### Crystals that contain bismuth, calculated shear modulus, Fermi velocity and longitudinal speed of sound

VASP calculations with PBE provided the shear modulus, Fermi velocity and longitudinal speed of sound of the 9 crystals that contain bismuth in the table.

| crystal | structure | shear modulus (GPa) | mean Fermi velocity (×10⁵ m/s) | longitudinal speed of sound (km/s) |
|---|---|---|---|---|
| AlWBi | I4mm | 83.8 | 4.0 | 4.358 |
| NiPdBi2 | P-3m1 | 29.2 | 6.5 | 3.406 |
| LiMgBi | half-Heusler | 15.0 | 6.4 | 3.080 |
| HgSiBiN | P3m1 | 14.8 | 3.1 | 2.983 |
| PtBi2 | I4/mmm | 14.3 | 7.1 | 2.307 |
| Ba2InBi | Amm2 | 13.4 | 3.1 | 2.694 |
| TlBi2 | P6/mmm | 12.9 | 10.2 | 2.332 |
| HgBi2 | P6/mmm | 12.8 | 9.5 | 2.315 |
| GaBi | P4/mmm | 8.2 | 10.0 | 2.469 |

The table shows a tendency for the longitudinal speed of sound to rise with the shear modulus. Although PtBi2 has a higher shear modulus than GaBi (14.3 GPa and 8.2 GPa), its longitudinal speed of sound of 2.307 km/s is lower than the 2.469 km/s of GaBi.